Below are MACE-MPA-0 values of longitudinal speed of sound, mean nearest-neighbour distance, transverse speed of sound and formation energy for 6 crystals that contain nitrogen, obtained with MACE.

| crystal | longitudinal speed of sound (km/s) | mean nearest-neighbour distance (Å) | transverse speed of sound (km/s) | formation energy (eV/atom) |
|---|---|---|---|---|
| AlBPN (Pmc2_1) | 7.65 | 1.80 | 3.9 | -0.57 |
| ScAlIn2N4 (I-4) | 6.13 | 2.01 | 3.2 | -0.72 |
| YAl2GaN4 (Cm) | 7.16 | 1.95 | 3.6 | -1.08 |
| Zr2Hf4CN5 (Cm) | 6.43 | 2.26 | 3.6 | -1.70 |
| ZrHf2TiN4 (C2/m) | 6.61 | 2.22 | 3.6 | -1.77 |
| YSc2N3 (Immm) | 8.89 | 2.28 | 5.5 | -1.84 |

Extremes of transverse speed of sound: YSc2N3 at 5.5 km/s and ScAlIn2N4 at 3.2 km/s. Where the transverse speed of sound is higher, the longitudinal speed of sound is usually higher too.